# Properties of films that contain zinc: minimum direct gap, ionisation energy and electron affinity

Listed here are 11 films that contain zinc together with their minimum direct gap, ionisation energy and electron affinity. All values were obtained from PBE0@PBE calculations carried out in GPAW 26.7.0. Structural relaxation preceded the calculations and was carried out with PBEsol.

```
crystal	crystal structure	film	minimum direct gap (eV)	ionisation energy (eV)	electron affinity (eV)
MgZn2SeS2(11-20)	P3m1	7.8 Å	4.31	7.170	2.859
MgZnO2(11-20)	P3m1	8.2 Å	4.67	7.606	2.938
Zn3SeS2(11-20)	P3m1	3.9 Å	4.57	7.151	2.581
MgZnSe2(11-20)	R3m	4.1 Å	4.43	7.179	2.754
ZnSe2(110)	Pa-3	6.6 Å	2.41	5.999	3.596
Zn2TeS(11-20)	R3m	8.1 Å	3.52	6.401	2.880
ZnSnP2(110)	I-42d	8.0 Å	2.45	5.952	3.964
Zn2Cd2TeSe3(010)	Cm	6.3 Å	3.35	6.537	3.185
ZnCl2(100)	Pna2_1	9.6 Å	5.55	8.602	3.055
Zn3Hg2TeS4(11-20)	–	8 Å, Te at the surface	3.08	6.477	3.401
ZnTe(10-10)	wurtzite	3.7 Å	3.79	6.244	2.458
```

Crystals with a higher ionisation energy generally have a larger minimum direct gap as well. Compared with ZnTe(10-10), Zn2Cd2TeSe3(010) has a higher ionisation energy (6.537 eV versus 6.244 eV) but a smaller minimum direct gap (3.35 eV versus 3.79 eV), contrary to the general pattern. At 8.602 eV, ZnCl2(100) has the highest ionisation energy in the table, and ZnSnP2(110), at 5.952 eV, has the lowest.